Data set of minimum direct gaps for crystals of three elements

Here you will find calculated values of the minimum direct gaps for 7 crystals of three elements. The calculations were done with LDA in CP2K 2026.2. Structural relaxation was done beforehand with r2SCAN, and the values here were calculated on those structures. The mean atomic mass in the table is not a result of the calculations. It follows directly from the chemical formula.

| crystal | structure | minimum direct gap (eV) | mean atomic mass (u) |
|---|---|---|---|
| TiMnO3 | R3c | 1.16 | 30.2 |
| ScInN2 | Cm | 0.84 | 46.9 |
| GaTlTe2 | I4/mcm | 0.40 | 132.3 |
| Mg3Se2S | P-3m1 | 2.35 | 43.8 |
| Si7Ge4Sn | Cm | 0.39 | 50.5 |
| In5BN6 | P31m | 0.16 | 55.7 |
| MgCr2O4 | I4_1/amd | 1.21 | 27.5 |

The minimum direct gap and the mean atomic mass tend to run in opposite directions here: a larger minimum direct gap usually comes with a lower mean atomic mass. GaTlTe2 and Si7Ge4Sn go against this tendency. The minimum direct gap of GaTlTe2 (0.40 eV) is larger than that of Si7Ge4Sn (0.39 eV), yet its mean atomic mass (132.3 u) is higher than the mean atomic mass of Si7Ge4Sn (50.5 u). The largest minimum direct gap in the table belongs to Mg3Se2S, at 2.35 eV. The smallest belongs to In5BN6, at 0.16 eV.